Listed: volume per atom, maximum atomic spin moment and density of 6 crystals of space group P-3m1. All values were calculated with r2SCAN in the unnamed code.

| crystal | volume per atom (Å³) | max. spin moment of an atom (μB) | density (g/cm³) |
|---|---|---|---|
| Mn2NiO3 | 10.12 | 4.1 | 5.9 |
| GaNi9Ge2 | 11.04 | 0.2 | 9.3 |
| AlCo2 | 11.45 | 2.2 | 7.0 |
| Sr3Ti2RuO9 | 11.98 | 1.1 | 5.6 |
| Sr3Zr2RuO9 | 13.48 | 1.1 | 5.7 |
| K2IrF6 | 14.67 | 0.5 | 4.8 |

The density of GaNi9Ge2, 9.3 g/cm³, is the highest density in the table. At the other end stands K2IrF6 with 4.8 g/cm³. A tendency is seen for the volume per atom to be smaller in crystals whose density is higher. GaNi9Ge2 and Mn2NiO3 run against this. GaNi9Ge2 has the higher density (9.3 g/cm³ against 5.9 g/cm³), but its volume per atom, 11.04 Å³, is larger than the 10.12 Å³ of Mn2NiO3. The mean atomic mass of GaNi9Ge2 is 61.93 u, that of Mn2NiO3 is 36.09 u. Since density is this mass divided by the volume per atom, the heavier atoms of GaNi9Ge2 make it the denser crystal, although its volume per atom is larger.